I used tblite with GFN1-xTB to calculate the change in volume per atom, distance to the site's neighbours and maximum gap near the Fermi level of the 10 arsenic-doped crystals in this table.

| crystal | crystal structure | defect | change in volume (%) | mean distance to neighbours (Å) | max. gap near the Fermi level (eV) |
|---|---|---|---|---|---|
| C | diamond | As-doped, +0.5% biaxial strain in the (111) plane, cell of 32 atoms | 5.10 | 1.8107 | 3.26 |
| BN | zinc blende | As-doped, cell of 54 atoms | 4.59 | 1.8455 | 8.27 |
| WSeS | P-3m1 | As-doped, +1.5% biaxial strain in the (0001) plane, cell of 24 atoms | −1.71 | 2.5255 | 0.46 |
| SiC5 | P3m1 | As-doped, +0.75% biaxial strain in the (0001) plane, cell of 54 atoms | 1.76 | 1.9219 | 1.14 |
| WMoS4 | R3m | As-doped, +1% biaxial strain in the (0001) plane, cell of 24 atoms | −2.00 | 2.5356 | 0.42 |
| WMoSe3S | P3m1 | As-doped, −2% biaxial strain in the (0001) plane, cell of 24 atoms | −2.26 | 2.5559 | 0.46 |
| Mo4Se7S | P3m1 | As-doped, cell of 36 atoms | −2.42 | 2.6144 | 0.43 |
| SiGe | Cm | As-doped, cell of 36 atoms | −0.51 | 2.5271 | 0.36 |
| W4SeS7 | P3m1 | As-doped, cell of 48 atoms | −1.37 | 2.5448 | 1.04 |
| Mo4TeSe4S3 | Cm | As-doped, cell of 24 atoms | −2.91 | 2.6051 | 0.41 |

As a rule in this table, a larger maximum gap near the Fermi level goes together with a larger change in volume per atom. I note As-doped WMoSe3S against As-doped SiGe as an exception: the maximum gap near the Fermi level is 0.46 eV vs. 0.36 eV, so the maximum gap near the Fermi level of As-doped WMoSe3S is larger, while its change in volume per atom, −2.26 %, is smaller than the −0.51 % I get for As-doped SiGe. Taking only the 6 crystals that contain sulfur, I get a mean maximum gap near the Fermi level of 0.54 eV, against 3.26 eV for all other entries.